The table below gives the density and volume per atom for 6 elemental crystals. All numbers come from PBE+SOC calculations run in the unnamed plane-wave code.

| crystal | structure | density (g/cm³) | volume per atom (Å³) |
|---|---|---|---|
| Be | bcc | 1.91 | 7.8 |
| Re | fcc | 20.57 | 15.0 |
| Mo | hcp | 9.88 | 16.1 |
| As | Pm-3m | 6.12 | 20.3 |
| V | diamond | 4.14 | 20.4 |
| Zr | bcc | 6.63 | 22.8 |

There is no obvious pattern linking the volume per atom to the density in these data. The density in g/cm³ is 1.6605 times a quotient. That quotient is the mean atomic mass in u divided by the volume per atom in Å³. Of all crystals in the table, Re has the highest density, at 20.57 g/cm³. Be has the lowest density, at 1.91 g/cm³.